## Mean nearest-neighbour distance and surface energy across films that contain chromium

We now look at 10 films that contain chromium. Their mean nearest-neighbour distance and surface energy, as given below, come from CHGNet 0.3.0 calculations carried out in the chgnet package.

| crystal | crystal structure | film | mean nearest-neighbour distance (Å) | surface energy (J/m²) |
|---|---|---|---|---|
| CrTe(10-10) | NiAs type | 10.7 Å | 2.79 | 0.16 |
| CrAu4(110) | I4/m | 13.8 Å | 2.79 | 0.39 |
| CrSe(10-10) | NiAs type | 13.1 Å | 2.63 | 0.27 |
| CrSi2(0001) | P6_222 | 10.5 Å | 2.43 | 0.54 |
| VCrP2(010) | Imm2 | 6.3 Å | 2.33 | 1.58 |
| CrAg2O2(10-10) | P-3m1 | 10.1 Å | 2.08 | 0.72 |
| NbCrN(100) | P4/nmm | 4.5 Å | 2.03 | 1.73 |
| CrF2(001) | P2_1/c | 4.7 Å | 2.00 | 0.49 |
| CrB(001) | Cmcm | 21.7 Å | 1.97 | 2.23 |
| CrB2(11-20) | P6/mmm | 4.4 Å | 1.86 | 1.51 |

Crystals with a higher surface energy mostly have a smaller mean nearest-neighbour distance, although this is a tendency rather than a strict rule. Not every pair follows this. Although VCrP2(010) has a higher surface energy than CrF2(001) (1.58 J/m² against 0.49 J/m²), its mean nearest-neighbour distance is larger (2.33 Å against 2.00 Å). A similar case involves NbCrN(100) and CrB2(11-20). Comparing the two, NbCrN(100) has the higher surface energy at 1.73 J/m², whereas CrB2(11-20) has 1.51 J/m². Even so, the mean nearest-neighbour distance of NbCrN(100) is larger than that of CrB2(11-20), 2.03 Å against 1.86 Å.